### Crystals of space group P4/mmm: net spin moments per atom

Below you find the net spin moments per atom of 16 crystals of space group P4/mmm. None of these values were measured. They were calculated with WC in SIESTA 5.4.2. All structures had been relaxed in advance. That relaxation used PBEsol, a different method. One column is different from the others. The mean atomic mass comes from the formula, not from the calculations.

| crystal | net moment per atom (μB) | mean atomic mass (u) |
|---|---|---|
| MnNi9Pt2 | 0.807 | 81.1 |
| Ba2CoHgO4 | 0.239 | 74.8 |
| Fe3Co2Ni | 2.072 | 57.3 |
| FeNi2Pd | 1.164 | 69.9 |
| CoPt | 0.000 | 127.0 |
| Ca2TiFeO6 | 0.329 | 28.0 |
| MnAl4Co2Ni | 0.138 | 42.4 |
| MnFe2Ni9 | 1.199 | 57.9 |
| La2MnSiO6 | 0.344 | 45.7 |
| Fe3Co2Pt | 2.005 | 80.1 |
| Al3CoNi2 | 0.054 | 42.9 |
| MnNi6Sn | 0.590 | 65.7 |
| Ba2TiFeO6 | 0.347 | 47.4 |
| Fe6CoNi5 | 1.666 | 57.3 |
| Fe5Co4Ni | 2.149 | 57.4 |
| CoNi9Pt2 | 0.686 | 81.4 |

Which crystal has the largest net spin moment per atom? The answer is Fe5Co4Ni, with 2.149 μB. The smallest net spin moment per atom is found for CoPt, with 0.000 μB. Next, compare the net spin moment per atom with the mean atomic mass. In this table, the two show no clear relation.